This table summarises the density and elastic constant C44 of 11 crystals that contain lanthanum. The values are not measured but were calculated with r2SCAN in the unnamed plane-wave code.

| crystal | structure | density (g/cm³) | C44 (GPa) |
|---|---|---|---|
| LaAg2 | P6/mmm | 7.9 | 19.8 |
| LaAg3B2 | P6/mmm | 8.3 | 67.3 |
| La4Y2O9 | R3 | 6.3 | 65.0 |
| La3ScGe3 | P-6m2 | 5.6 | 40.5 |
| LaPtBi | half-Heusler | 10.8 | 28.1 |
| LaAuSb2 | P4/nmm | 9.1 | 18.3 |
| La4Se3S | Pm-3m | 6.2 | 19.6 |
| LaGa3Rh | I4mm | 7.6 | 35.5 |
| La2MnNiO6 | R-3 | 7.0 | 84.3 |
| Ca3La3CdPb | R-3m | 5.4 | 19.4 |
| ThLaAg4 | P6/mmm | 9.4 | 24.5 |

The elastic constant C44 and the density show no discernible correlation here. Of the crystals listed, La2MnNiO6 has the highest elastic constant C44, at 84.3 GPa, and LaAuSb2 the lowest elastic constant C44, at 18.3 GPa.